The table below lists the distance to the site's neighbours, maximum gap near the Fermi level and change in volume per atom of 11 point defects in crystals that contain magnesium, all of which were calculated with PBE in Quantum ESPRESSO.

```
crystal      crystal structure                                             defect  mean distance to neighbours (Å)  max. gap near the Fermi level (eV)  change in volume (%)
MgTe                    I4/mmm  12.5% Sb, +1.5% biaxial strain in the (001) plane                           3.0606                                 0.3                  1.66
MgCd5Te3S3                  Pm                                             20% Al                           2.6084                                 0.7                  0.08
Y2MgSe4                 spinel                                             25% Hf                           2.7390                                 1.2                 −3.43
MgZrN2                    R-3m                         In-doped, cell of 28 atoms                           2.3230                                 1.2                  1.07
Mg4Zn3O7                   R3m                                           11.1% Ga                           2.0847                                 1.8                  1.42
Mg2C2S3O3                   C2                          N-doped, cell of 30 atoms                           1.2825                                 2.1                  1.13
MgO2                      Pa-3                                           12.5% Cl                           2.2095                                 2.3                 13.82
Li2MgPbP2O8                P-3                                            4.17% N                           1.6622                                 3.1                  0.98
MgSiN2                    R-3m                         In-doped, cell of 28 atoms                           2.2951                                 3.1                  4.92
MgSiO3                    Imm2                          B-doped, cell of 30 atoms                           1.8338                                 4.2                 −0.93
MgCO3                     R-3c                                            12.5% B                           1.3684                                 4.8                  0.65
```

The distance to the site's neighbours and the maximum gap near the Fermi level appear to be inversely linked, since a larger distance to the site's neighbours generally comes with a smaller maximum gap near the Fermi level in this set. One exception can be seen when comparing B-doped MgSiO3 with N-doped Mg2C2S3O3. Although B-doped MgSiO3 has the larger distance to the site's neighbours (1.8338 Å against 1.2825 Å), its maximum gap near the Fermi level of 4.2 eV is larger than that of N-doped Mg2C2S3O3, which is 2.1 eV. Taking only the 6 crystals that contain oxygen, the mean distance to the site's neighbours is 1.7402 Å, while for the remaining crystals it is 2.6052 Å. The distance to the site's neighbours ranges from 1.2825 Å for N-doped Mg2C2S3O3, which has the smallest distance to the site's neighbours, up to 3.0606 Å for MgTe with 12.5% Sb, which has the largest distance to the site's neighbours. Although the distance to the site's neighbours of In-doped MgZrN2 (2.3230 Å) is almost equal to that of In-doped MgSiN2 (2.2951 Å), the two crystals differ clearly in maximum gap near the Fermi level, with 1.2 eV and 3.1 eV.